This table gives the band gap and net spin moment per atom for 7 crystals that contain nickel. The values come from calculations with PBE0, done in VASP. The crystal structures had been relaxed with r2SCAN before these calculations. The mean atomic mass is not a result of the calculations. It follows from the formula.

| crystal | band gap (eV) | mean atomic mass (u) | net moment per atom (μB) |
|---|---|---|---|
| NiWPb2O6 (Fm-3m) | 4.5 | 75.29 | 0.20 |
| Sr2NiWO6 (Fm-3m) | 4.7 | 51.38 | 0.20 |
| Ba2NiWO6 (Fm-3m) | 5.0 | 61.32 | 0.20 |
| Ta2NiO6 (P4_2/mnm) | 5.0 | 57.40 | 0.22 |
| RbNiCl3 (P6_3/mmc) | 4.8 | 50.10 | 0.40 |
| NiCO3 (R-3c) | 5.6 | 23.74 | 0.40 |
| Na2CrNiF7 (Imma) | 6.1 | 26.33 | 0.45 |

The band gap ranges from 4.5 eV for NiWPb2O6 to 6.1 eV for Na2CrNiF7. The table shows a link between the two properties. A larger net spin moment per atom mostly comes with a larger band gap. The tendency fails for RbNiCl3 and Ba2NiWO6. Of the two, RbNiCl3 has the larger net spin moment per atom, with 0.40 μB against 0.20 μB. But the band gap of RbNiCl3 is smaller: 4.8 eV against 5.0 eV. If only the 3 crystals that contain tungsten are counted, the mean band gap is 4.7 eV. The other crystals give a mean of 5.4 eV.